## Crystals of space group Cmm2 that contain selenium: lattice parameter a and lattice parameter b

This screening covers 8 crystals of space group Cmm2 that contain selenium. For each crystal, the lattice parameter a and lattice parameter b were computed at the PET-OMAD-S level using UPET 0.3.1.

```
crystal        a (Å)  b (Å)
NbAu3Se2S2     8.254  8.574
Zn3CdTe2Se2    8.422  8.469
Na2Cd3Se2S2    8.590  8.848
Zn6Cd2Te2SeS5  8.019  8.046
ZnCd3Te2Se2    8.713  8.783
TiVW2Se8       8.622  8.633
Mg3CdSe2S2     8.240  8.254
WTeSe3O3       7.802  9.654
```

Of all crystals listed, WTeSe3O3 has the largest lattice parameter b (9.654 Å). Zn6Cd2Te2SeS5 has the smallest lattice parameter b (8.046 Å). Lattice parameter a and lattice parameter b show no clear relation in this table. The mean lattice parameter b is 8.480 Å for the 5 crystals that contain cadmium. It is 8.954 Å for all other crystals listed.